**Computed values of elastic constant C11 and elastic constant C33 across crystals that contain scandium**

For 14 crystals that contain scandium, the elastic constant C11 and elastic constant C33 were calculated with PBEsol using the unnamed code. The results are collected in the following table.

```
crystal             C11 (GPa)  C33 (GPa)
ScCrFeCoO6 (R3)         353.9        261
Sc2BiP (P6_3/mmc)        90.8        128
Sc5GeTe4 (I4/m)         138.2        179
ScGaIn2O6 (P-6m2)       267.9        264
ScGaO3 (R-3c)           310.3        179
Sc3GaN4 (P4/mmm)        426.8        386
Ba2ScNbO6 (P4/mmm)      316.6        270
ScTaC2 (R-3m)           499.3        455
ScAlO3 (R3c)            382.5        254
ScHfN2 (R-3m)           490.7        465
ScCuTe2 (I-42d)          63.0         56
ScAlBi2O6 (P4/mmm)      317.5        330
YSc2In2N5 (R3m)         364.6        350
ScInCu (P6_3/mmc)       174.3        105
```

The elastic constant C11 ranges from 63.0 GPa for ScCuTe2 to 499.3 GPa for ScTaC2. A higher elastic constant C11 mostly goes together with a higher elastic constant C33 in this table. The tendency does not hold for ScAlO3 and Ba2ScNbO6: with 382.5 GPa the elastic constant C11 of ScAlO3 is higher than the 316.6 GPa of Ba2ScNbO6, while the elastic constant C33 of ScAlO3, 254 GPa, is lower than that of Ba2ScNbO6, 270 GPa. For the 3 crystals that contain nitrogen, the elastic constant C11 averages 427.4 GPa. The corresponding figure for the other crystals is 264.9 GPa.